# Calculated Debye temperature, shear modulus and volume per atom for crystals of space group Pmm2

Here we have 17 crystals of space group Pmm2, and for each of them the Debye temperature, shear modulus and volume per atom as calculated with SevenNet-0. The calculations were run in SevenNet 0.13.0.

| crystal | elastic Debye temperature (K) | shear modulus (GPa) | volume per atom (Å³) |
|---|---|---|---|
| PtIrWMo | 268.0 | 70.5 | 15.393 |
| FeCoNi2 | 352.2 | 47.9 | 11.037 |
| VW2MoC4 | 519.0 | 129.9 | 10.212 |
| In2AsP | 232.3 | 22.4 | 27.864 |
| GaIn3As4 | 210.0 | 19.4 | 28.120 |
| CaMgAsBr | 201.2 | 10.3 | 32.868 |
| Hf3NbO8 | 327.1 | 44.4 | 11.223 |
| Ta3Nb3As2P4 | 339.6 | 61.1 | 16.746 |
| BaSrTiPbO6 | 379.9 | 51.4 | 14.768 |
| Fe3Co4Ni4Pt | 332.1 | 50.3 | 11.393 |
| Mg3Cd3SeS5 | 308.3 | 28.3 | 19.955 |
| ZrHf3Se8 | 179.7 | 17.2 | 23.567 |
| ZrMoN2 | 550.6 | 108.4 | 11.155 |
| SrTi2PbO6 | 350.0 | 37.8 | 14.042 |
| BaSrHfTiO6 | 484.3 | 81.4 | 13.767 |
| TaNbCN | 500.3 | 124.8 | 11.439 |
| BaSrZrTiO6 | 494.8 | 70.6 | 14.122 |

The highest Debye temperature in the table belongs to ZrMoN2, at 550.6 K, and the lowest to ZrHf3Se8, at 179.7 K. If we compare the Debye temperature with the shear modulus, we find that the two rise together for the most part.

SrTi2PbO6 does not fit this tendency: its Debye temperature is higher than that of PtIrWMo (350.0 K against 268.0 K), yet its shear modulus is lower (37.8 GPa against 70.5 GPa). With Debye temperatures of 500.3 K and 494.8 K, TaNbCN and BaSrZrTiO6 are nearly level, whereas their shear moduli of 124.8 GPa and 70.6 GPa are not. The 4 crystals that contain arsenic have a mean Debye temperature of 245.8 K, the others one of 388.2 K.